**Calculated Fermi velocity, longitudinal speed of sound, minimum optical phonon frequency and transverse speed of sound for crystals of three elements**

For 12 crystals of three elements, we calculated the Fermi velocity, longitudinal speed of sound, minimum optical phonon frequency and transverse speed of sound with PBE, using VASP. The results are collected in the table that follows.

```
crystal,structure,mean Fermi velocity (×10⁵ m/s),longitudinal speed of sound (km/s),min. optical phonon at Γ (cm⁻¹),transverse speed of sound (km/s)
CdPbAs2,P-4m2,4.009,3.211,37,1.631
Ba2InBi,Amm2,3.075,2.694,41,1.507
K2InTl,F-43m,5.464,2.122,61,1.103
Ta2AlCu,Pmmm,3.902,4.697,75,2.407
Co2PdPt,Pmmm,2.923,4.979,88,2.700
AgIrRu2,Pmmm,3.265,5.055,108,2.861
Ni2CuIr,Pmmm,2.002,5.054,110,2.621
TaCoRu2,P4/mmm,3.620,5.726,119,3.068
TaNi2Si,P4mm,3.539,4.874,122,1.942
TaCu2Ru,P4/mmm,3.480,4.849,134,2.298
TiTaMo2,Heusler,4.855,4.939,181,2.061
IrMoSi,half-Heusler,3.719,5.422,238,2.517
```

Of all the crystals in the table, TaCoRu2 has the highest longitudinal speed of sound, at 5.726 km/s, and K2InTl has the lowest, at 2.122 km/s. As a rule of thumb, the transverse speed of sound follows the longitudinal speed of sound here. A crystal whose longitudinal speed of sound is higher mostly has a transverse speed of sound that is higher. The tendency does not hold everywhere. Compared with Ta2AlCu, TaNi2Si has a higher longitudinal speed of sound (4.874 km/s against 4.697 km/s) but a lower transverse speed of sound (1.942 km/s against 2.407 km/s). If we separate the 3 crystals that contain ruthenium from the rest, the mean longitudinal speed of sound comes to 5.210 km/s for that group and 4.221 km/s for the others.